# Calculation of birefringence, refractive index and lattice parameter a for crystals of space group P-3m1 that contain fluorine

The birefringence, refractive index and lattice parameter a of 7 crystals of space group P-3m1 that contain fluorine have been calculated with PBE, using the unnamed code. The results are collected in the following table.

| crystal | birefringence, extraordinary less ordinary index | long-wavelength refractive index | a (Å) |
|---|---|---|---|
| Ag2PtF6 | -0.0399 | 1.911 | 5.7574 |
| Tl2SnF6 | -0.0388 | 1.681 | 6.1869 |
| Cs2PtF6 | -0.0412 | 1.549 | 6.3496 |
| Rb2PtF6 | -0.0388 | 1.526 | 6.0916 |
| K2PtF6 | -0.0419 | 1.524 | 5.9108 |
| Cs2SnF6 | -0.0237 | 1.482 | 6.4515 |
| YSc2F9 | 0.0000 | 1.459 | 5.8889 |

The lattice parameter a ranges from 5.7574 Å for Ag2PtF6 to 6.4515 Å for Cs2SnF6. Across these crystals, the lattice parameter a gives no clear indication of the refractive index. A steady rise of the lattice parameter a is found down the group in the series K2PtF6 5.9108 Å, Rb2PtF6 6.0916 Å, Cs2PtF6 6.3496 Å.